# Computed distance to the site's neighbours and change in volume per atom for a set of point defects in crystals that contain arsenic

We start with 10 point defects in crystals that contain arsenic. Their distance to the site's neighbours and change in volume per atom were calculated with r2SCAN in VASP 6.6.1, and the table shows the results.

| crystal | crystal structure | defect | mean distance to neighbours (Å) | change in volume (%) |
|---|---|---|---|---|
| Al6SbAs4P | C222 | 25% Te | 2.74 | 4.13 |
| Al2In3As5 | Cm | P-doped, cell of 30 atoms | 2.51 | −0.70 |
| GaAlAs2 | Cm | In-doped, cell of 32 atoms | 2.61 | 1.40 |
| Al4AsP3 | R3m | Ge-doped, cell of 32 atoms | 2.46 | 1.03 |
| Al2In5Sb2As5 | R3m | 16.7% Si | 2.58 | 0.18 |
| Ca2Y2As2C | P-6m2 | 25% Se | 3.03 | 0.06 |
| Ga3SbAs2 | P3m1 | Sn-doped, cell of 24 atoms | 2.58 | −0.48 |
| Al2Ga5Sb4As3 | R3m | 25% Te | 2.81 | 2.46 |
| Al5GaAs2P4 | Cm | Ge-doped, cell of 36 atoms | 2.44 | 0.88 |
| Al2In2AsN3 | Pm | 16.7% O | 1.80 | 1.44 |

Ca2Y2As2C with 25% Se stands out with the largest distance to the site's neighbours in the table (3.03 Å), while the smallest distance to the site's neighbours belongs to Al2In2AsN3 with 16.7% O (1.80 Å). In this table the change in volume per atom and the distance to the site's neighbours show no clear relation to each other. Averaged over the 3 crystals that contain indium, the distance to the site's neighbours is 2.30 Å. For the remaining crystals the average is 2.67 Å.